The table lists longitudinal speed of sound, Young's modulus, lattice parameter a and bulk modulus for 8 crystals with the cubic perovskite structure. All values were calculated with PBEsol in the unnamed code.

```
crystal  longitudinal speed of sound (km/s)  Young's modulus (GPa)  a (Å)  bulk modulus (GPa)
BaTiSe3                                4.34                     76  4.988                  67
BaTiS3                                 5.62                    106  4.756                  82
TaAgO3                                 6.16                    242  3.951                 222
BaSnO3                                 6.23                    239  4.122                 151
NaTaO3                                 7.29                    294  3.945                 206
KTaO3                                  7.30                    319  3.985                 203
BaTiO3                                 7.37                    288  3.970                 180
LiTaO3                                 7.40                    278  3.928                 209
```

Crystals with a higher bulk modulus mostly have a smaller lattice parameter a. TaAgO3 and NaTaO3 go against this. The bulk modulus of TaAgO3 is higher, 222 GPa against 206 GPa. Yet its lattice parameter a is larger, 3.951 Å against 3.945 Å. TaAgO3 has the highest bulk modulus in the table, 222 GPa. BaTiSe3 has the lowest bulk modulus, 67 GPa.